Band gaps for a set of crystals that contain zirconium

For 8 crystals that contain zirconium I computed the band gaps with PBEsol in GPAW 26.7.0, and the results are collected in the table below. The geometries used here come from an earlier relaxation with PBE. The mean atomic mass given in the table is derived from the formula alone.

| crystal | structure | band gap (eV) | mean atomic mass (u) |
|---|---|---|---|
| ZrCdSb2 | P3m1 | 0.000 | 111.79 |
| Zr2InCo2 | P4/mbm | 0.000 | 83.03 |
| ZrGe | NiAs type | 0.000 | 81.93 |
| ZrSiSnC | Pmm2 | 0.000 | 62.51 |
| ZrHfO4 | Pmmn | 4.135 | 55.62 |
| ZrWO5 | Pmm2 | 1.191 | 50.72 |
| ZrSiO4 | P-4m2 | 2.083 | 30.55 |
| ZrTi3O8 | Cmmm | 1.916 | 30.23 |

Averaged over the 4 entries that contain oxygen, the band gap is 2.331 eV, while the remaining crystals average 0.000 eV. The mean atomic mass and the band gap broadly run against each other here: where the first is higher, the second is usually smaller. One pair that goes against the trend is ZrHfO4 and ZrTi3O8. The mean atomic mass is 55.62 u for ZrHfO4 and 30.23 u for ZrTi3O8, while the band gap is 4.135 eV and 1.916 eV, so the band gap of ZrHfO4 is larger despite its higher mean atomic mass.